I ran r2SCAN+D3(BJ) calculations in GPAW for 12 crystals that contain molybdenum, and the table collects their densities of states near the Fermi level. The mean atomic mass is not a calculated result. It follows from the formula.

| crystal | structure | mean atomic mass (u) | DOS within 0.2 eV of the Fermi level (states/eV per atom) |
|---|---|---|---|
| ReMoTe2S2 | P-6m2 | 100 | 0.27 |
| ReMoSe4 | P-6m2 | 100 | 0.60 |
| TaMoTe2S2 | P-6m2 | 99 | 0.57 |
| TaMoSe4 | Cm | 99 | 0.50 |
| MoPI | P6_3mc | 85 | 0.31 |
| TiMoTe2S2 | P3m1 | 77 | 0.28 |
| ReWMoS6 | Cm | 73 | 0.40 |
| TaWMoS6 | Cm | 73 | 0.28 |
| Mo2N | R-3m | 69 | 0.53 |
| MoN | P6_3/mmc | 55 | 0.36 |
| MoO2 | I4_1/amd | 43 | 0.31 |
| MoO2 | P-3m1 | 43 | 0.53 |

Between mean atomic mass and density of states near the Fermi level there is no clear pattern in this table. The highest density of states near the Fermi level in the table belongs to ReMoSe4 (0.60 states/eV per atom), the lowest to ReMoTe2S2 (0.27 states/eV per atom). ReMoTe2S2 and TaMoSe4 are close in mean atomic mass, at 100 u and 99 u, yet their densities of states near the Fermi level are 0.27 states/eV per atom and 0.50 states/eV per atom.